# Computed density, volume per atom and density of states near the Fermi level for crystals of three elements

Here we look at 10 crystals of three elements. For each one, the density, volume per atom and density of states near the Fermi level were computed with r2SCAN, using VASP 6.6.1, and the results are collected in the table.

```
crystal                    density (g/cm³)  volume per atom (Å³)  DOS within 0.2 eV of the Fermi level (states/eV per atom)
FeRu2Sn (Heusler)                     10.5                14.824                                                       0.50
CoCu2Ag2 (R3m)                         9.6                13.925                                                       0.45
HgPdPb4 (I422)                        11.9                26.402                                                       0.39
AuHgH3 (cubic perovskite)             11.4                11.639                                                       0.38
Zr3WN4 (P-6m2)                         9.2                11.524                                                       0.35
Al3Ni4Sn (Im-3m)                       7.1                12.681                                                       0.33
HfTiSi4 (F222)                         6.2                15.042                                                       0.32
InPbSe2 (P4/mmm)                       7.2                27.563                                                       0.30
BaHgPb (C2/m)                          9.0                33.423                                                       0.20
Y3InP4 (Pm-3m)                         4.6                22.717                                                       0.16
```

- In this table, density of states near the Fermi level and density tend to move in the same direction, with a higher density of states near the Fermi level in most cases pairing with a higher density.
- Not every pair follows this rule. FeRu2Sn has a higher density of states near the Fermi level than HgPdPb4 (0.50 states/eV per atom against 0.39 states/eV per atom), yet its density is lower: 10.5 g/cm³ against 11.9 g/cm³.
- Of all the crystals listed, FeRu2Sn has the highest density of states near the Fermi level and Y3InP4 the lowest density of states near the Fermi level, with 0.50 states/eV per atom and 0.16 states/eV per atom.